## Effective hole mass, band gap and effective electron mass of crystals that contain silicon: calculated values

Using VASP 6.6.1 with mBJ, I calculated the effective hole mass, band gap and effective electron mass of 8 crystals that contain silicon, and these are the values. The geometries used here had been relaxed with PBEsol in advance. Only the mean atomic mass is not a calculated quantity here, since it follows from the formula.

```
crystal       structure  hole mass (mₑ)  mean atomic mass (u)  band gap (eV)  electron mass (mₑ)
TiSi2SnO8          Immm            1.88                  29.2           3.03               2.362
SiO2           P4_32_12            2.34                  20.0           8.70               0.625
Si3SnO8            Imm2            1.61                  27.6           4.85               0.410
HfSiC2           P6_3mc            0.63                  57.6           1.74               0.404
SnSiO4           I4_1md            1.65                  35.1           4.14               0.349
Si2Ge3PbN8           C2            1.54                  42.4           2.32               0.313
SiGe        zinc blende            0.19                  50.4           1.17               0.288
Si2GeSn3N8         Imm2            0.94                  42.6           1.91               0.225
```

Of all entries, TiSi2SnO8 shows the largest effective electron mass, at 2.362 mₑ, while the smallest effective electron mass belongs to Si2GeSn3N8, at 0.225 mₑ. The effective electron mass and the effective hole mass tend to go together: a larger effective electron mass mostly comes with a larger effective hole mass. This does not hold for HfSiC2 and Si2Ge3PbN8. With 0.404 mₑ against 0.313 mₑ, HfSiC2 has the larger effective electron mass, yet its effective hole mass is smaller: 0.63 mₑ against 1.54 mₑ. For Si3SnO8 the effective electron mass is 0.410 mₑ and the effective hole mass 1.61 mₑ. For HfSiC2 the effective electron mass is similar at 0.404 mₑ, but the effective hole mass is clearly different at 0.63 mₑ. Taking the 4 crystals that contain oxygen separately, I get a mean effective electron mass of 0.936 mₑ. The other crystals average 0.307 mₑ.